### Results on distance to the site's neighbours and change in volume per atom for point defects in crystals that contain iridium

The table below lists the distance to the site's neighbours and change in volume per atom of 9 point defects in crystals that contain iridium, as calculated with SevenNet-l3i5 in SevenNet 0.13.0.

| crystal | crystal structure | defect | mean distance to neighbours (Å) | change in volume (%) |
|---|---|---|---|---|
| CaIrO3 | Cmcm | F-doped, cell of 30 atoms | 2.2276 | 0.73 |
| IrSn2 | fluorite | 12.5% Sb | 2.7410 | 0.62 |
| PtIrO4 | Cmmm | Cl-doped, cell of 24 atoms | 2.1867 | 3.24 |
| TiIrO4 | Pmmm | F-doped, cell of 24 atoms | 2.0814 | 0.92 |
| TiCo3Ir3Mo | Pm | 16.7% Ru | 2.6686 | 0.02 |
| Ir | fcc | 1.85% Ag | 2.7737 | 0.18 |
| Ir3RuO8 | Cmmm | 12.5% F | 2.0995 | 1.22 |
| PtIrSi2 | Pmn2_1 | Ge-doped, cell of 32 atoms | 2.6500 | 0.53 |
| IrMo3 | Pm-3n | Ni-doped, cell of 32 atoms | 2.7474 | -0.82 |

- Among all entries, the distance to the site's neighbours is largest for Ir with 1.85% Ag, with 2.7737 Å, and smallest for F-doped TiIrO4, with 2.0814 Å.
- Where the change in volume per atom is larger, the distance to the site's neighbours is usually smaller.
- This does not hold for Cl-doped PtIrO4 and F-doped TiIrO4. The change in volume per atom is 3.24 % for Cl-doped PtIrO4 and 0.92 % for F-doped TiIrO4, while the distance to the site's neighbours is 2.1867 Å and 2.0814 Å, so the distance to the site's neighbours of Cl-doped PtIrO4 is larger.
- Averaged over the 4 crystals that contain oxygen, the distance to the site's neighbours is 2.1488 Å. For the remaining crystals the mean is 2.7161 Å.